## Log entry: electron affinity, minimum direct gap and ionisation energy of films that contain hafnium

The numbers in this table are calculated, not measured: electron affinity, minimum direct gap and ionisation energy for 6 films that contain hafnium, from WC runs in SIESTA. Before these calculations, all structures had been relaxed with PBEsol.

| crystal | crystal structure | film | electron affinity (eV) | minimum direct gap (eV) | ionisation energy (eV) |
|---|---|---|---|---|---|
| HfTiO4(001) | P2/c | 7.6 Å | 3.566 | 2.34 | 5.901 |
| BaLa2HfO6(001) | P2_1/c | 4.4 Å | 0.839 | 2.40 | 2.917 |
| HfGeO4(001) | P2/c | 9.9 Å | 2.991 | 2.53 | 5.523 |
| ZrHfO4(001) | P2_1 | 5.2 Å | 0.959 | 3.56 | 4.353 |
| SrHf2PbO6(100) | I-42m | 5.7 Å | 1.061 | 3.89 | 4.873 |
| HfO2(100) | Pca2_1 | 10.4 Å | 2.996 | 4.06 | 7.059 |

Electron affinity and ionisation energy tend to go up together here: where the electron affinity is larger, the ionisation energy is mostly higher as well. HfTiO4(001) and HfO2(100) don't fit this. The electron affinity of HfTiO4(001) is larger (3.566 eV vs. 2.996 eV), but its ionisation energy of 5.901 eV is lower than the 7.059 eV of HfO2(100).